Here are 15 crystals of space group P2_1/c that contain germanium, each with its band gap, lattice parameter a and density. None of these numbers is measured. They come from r2SCAN calculations that I ran in VASP.

```
crystal    band gap (eV)   a (Å)  density (g/cm³)
GeSe2O6             4.68  5.0770             4.26
GeTe2O6             4.43  5.2455             5.12
GeS2O6              3.97  4.9073             3.30
HfGeO4              3.31  5.4965             8.06
Cd2SiGeO6           2.61  5.1529             7.16
TiGeO4              1.95  5.3832             5.15
GeSnO4              1.85  5.4634             6.62
K2GeBr6             1.39  7.3339             3.70
Ni2SiGe             0.00  6.6910             7.19
Co2SiGe             0.00  6.1759             7.49
CoPdGe2             0.00  6.8174             8.96
Pt2SiGe             0.00  7.3336            12.93
Pd2SiGe             0.00  6.9110             8.41
NiIrGe2             0.00  6.8503            11.36
GaIr2Ge             0.00  6.1068            14.55
```

Consider GeS2O6 3.97 eV, GeSe2O6 4.68 eV, GeTe2O6 4.43 eV. Each step swaps one element for the next one down its group, yet the band gap does not move the same way at every step. Crystals with a larger lattice parameter a mostly turn out to have a smaller band gap. The rule does not hold for K2GeBr6 compared with Ni2SiGe. Its lattice parameter a is larger (7.3339 Å versus 6.6910 Å), but its band gap is larger (1.39 eV versus 0.00 eV). Nearly equal lattice parameters a need not mean similar band gaps. GeSe2O6 has 5.0770 Å and 4.68 eV, Cd2SiGeO6 has 5.1529 Å and 2.61 eV.